Calculated formation energy, minimum optical phonon frequency and maximum zone-centre phonon frequency without LO shift for 17 crystals of space group P2/m that contain oxygen. Method SevenNet-0, program SevenNet. Note on mean atomic mass: derived from the formula only.

| crystal | formation energy (eV/atom) | min. optical phonon at Γ (cm⁻¹) | mean atomic mass (u) | max. phonon at Γ, no LO shift (cm⁻¹) |
|---|---|---|---|---|
| Mg3CuO4 | -2.1434 | -191.2 | 25.06 | 556.74 |
| TiIr3O8 | -1.3259 | -164.7 | 62.71 | 707.26 |
| Ca3Cu2HgO6 | -1.6608 | -107.1 | 45.33 | 796.53 |
| Sc4Se3O3 | -2.3425 | -96.1 | 46.47 | 483.55 |
| TiIrRu2O8 | -1.4489 | -95.1 | 47.52 | 711.51 |
| Mg3HgO4 | -1.9894 | -78.6 | 42.19 | 568.31 |
| ScInO3 | -2.4364 | -35.6 | 41.55 | 580.25 |
| AlInCu2O4 | -1.5778 | 21.9 | 41.61 | 670.36 |
| Ca3ZnCu2O6 | -1.8911 | 30.6 | 34.06 | 594.20 |
| AlGaCu2O4 | -1.7288 | 54.8 | 35.97 | 683.49 |
| TaNb3O8 | -2.5074 | 58.5 | 48.97 | 599.71 |
| ZrHf3O8 | -3.5097 | 72.2 | 62.89 | 732.54 |
| LuScO3 | -3.5485 | 75.2 | 53.58 | 607.42 |
| Hf2GeSnO8 | -2.5928 | 80.1 | 56.36 | 756.92 |
| La4SeSO4 | -3.1729 | 82.7 | 73.07 | 421.94 |
| Hf2SiGeO8 | -2.7577 | 92.6 | 48.81 | 850.68 |
| Mg3CdO4 | -2.2353 | 104.2 | 31.17 | 579.81 |

In most rows a higher minimum optical phonon frequency goes with a lower formation energy. Exception: AlInCu2O4 has the higher minimum optical phonon frequency (21.9 cm⁻¹ vs -191.2 cm⁻¹ for Mg3CuO4), but its formation energy is higher (-1.5778 eV/atom vs -2.1434 eV/atom). Range of formation energy: from -3.5485 eV/atom for LuScO3 to -1.3259 eV/atom for TiIr3O8.

In the table below, a negative phonon frequency stands for an imaginary one. Where such a value appears, the structure is not stable as given.